For 7 crystals of space group P4/mmm that contain bromine I computed lattice parameter a, density and elastic constant C33 at the MACE-MPA-0+D3(BJ) level in MACE 0.3.16. The table gives the values.

\begin{tabular}{lrrr}
\hline
crystal & a (Å) & density (g/cm³) & C33 (GPa) \\
\hline
K2SrH2Br2 & 4.6642 & 2.5 & 6 \\
K2ZnH2Br2 & 4.1814 & 3.2 & 33 \\
K2CaH2Br2 & 4.4836 & 2.4 & 25 \\
CsBaBr2Cl & 6.2813 & 3.3 & 47 \\
CsSnBr2Cl & 5.8153 & 4.0 & 49 \\
K2CdH2Br2 & 4.2722 & 3.4 & 18 \\
CsPbBr2Cl & 5.9641 & 4.4 & 52 \\
\hline
\end{tabular}

- As a rule, the density is higher where the elastic constant C33 is higher, though not in every case.
- An exception is K2ZnH2Br2: its elastic constant C33 (33 GPa) is higher than that of K2CdH2Br2 (18 GPa), yet its density (3.2 g/cm³) is lower than that of K2CdH2Br2 (3.4 g/cm³).
- The largest value of elastic constant C33 in this set, 52 GPa, is that of CsPbBr2Cl. The smallest, 6 GPa, is that of K2SrH2Br2.